## Crystals that contain caesium: computed formation energy, effective electron mass, mean nearest-neighbour distance and band gap

Listed are 15 crystals that contain caesium with their formation energy, effective electron mass, mean nearest-neighbour distance and band gap, all calculated with PBEsol as implemented in GPAW.

```
crystal,structure,formation energy (eV/atom),electron mass (mₑ),mean nearest-neighbour distance (Å),band gap (eV)
Cs2NaGaCl6,P4/mmm,-1.626,0.61,2.644,0.8
CsCu2I3,Cmcm,-0.778,0.25,2.803,2.1
Cs2SnSe3,C2/m,-0.924,0.35,2.861,1.7
CsLuS2,R-3m,-1.856,0.42,2.872,1.8
Cs2Tl2Br3Cl3,Fmm2,-1.315,0.22,2.931,0.4
Cs3ZnBr5,I4/mcm,-1.676,0.37,2.931,3.7
Cs3MgBr5,I4/mcm,-1.851,0.34,2.987,3.8
CsPbBr3,Pnma,-1.436,0.65,3.085,2.7
CsSrBr3,Cm,-2.140,0.36,3.119,4.2
CsBiTe2,R-3m,-0.605,0.14,3.298,1.0
CsKICl,P4/mmm,-1.760,0.41,3.423,3.9
CsRbBa2I6,Pmn2_1,-1.901,0.96,3.474,3.6
Cs2BrCl,Heusler,-1.954,0.32,3.604,4.8
CsRbBr2,P4/mmm,-1.868,0.32,3.614,4.1
CsBr,CsCl type,-1.909,0.30,3.678,4.4
```

In general, the formation energy is lower where the band gap is larger. CsCu2I3 and Cs2NaGaCl6 go against this tendency: CsCu2I3 has the larger band gap (2.1 eV against 0.8 eV), yet its formation energy is higher (-0.778 eV/atom against -1.626 eV/atom). The comparison of Cs3ZnBr5 with CsLuS2 gives one more exception. Although Cs3ZnBr5 has the larger band gap of the two, 3.7 eV against 1.8 eV, its formation energy of -1.676 eV/atom is higher than the -1.856 eV/atom found for CsLuS2. The band gap ranges from 0.4 eV for Cs2Tl2Br3Cl3 to 4.8 eV for Cs2BrCl. For the 8 crystals that contain bromine, the mean band gap comes to 3.5 eV, while the other crystals give 2.1 eV.